# Calculated surface energy and mean nearest-neighbour distance of films with (11-20) faces

What follows is a table of surface energy and mean nearest-neighbour distance for 10 films with (11-20) faces, computed with UPET at the PET-OMAD-S level.

```
crystal	crystal structure	film	surface energy (J/m²)	mean nearest-neighbour distance (Å)
Ga2Te3(11-20)	R-3m	4.1 Å	0.1	2.617
Sn2TeSe(11-20)	R-3m	4.4 Å	0.2	2.798
ZnCuSe2(11-20)	R3m	3.9 Å	0.4	2.303
ZnS(11-20)	wurtzite	5.8 Å	0.5	2.264
AlBP2(11-20)	P3m1	7.0 Å	0.8	2.039
AuPtSn2(11-20)	P-3m1	8.6 Å	1.0	2.685
LaTiAl4(11-20)	P6/mmm	6.7 Å	1.0	2.734
Lu2Pt2BiSb(11-20)	R3m	6.9 Å	1.2	2.742
MoSi2(11-20)	P6_222	3.8 Å	2.4	2.484
OsMo(11-20)	WC type	8.3 Å	3.1	2.579
```

The mean nearest-neighbour distance ranges from 2.039 Å for AlBP2(11-20) up to 2.798 Å for Sn2TeSe(11-20). In this table, the surface energy and the mean nearest-neighbour distance show no clear relation to each other.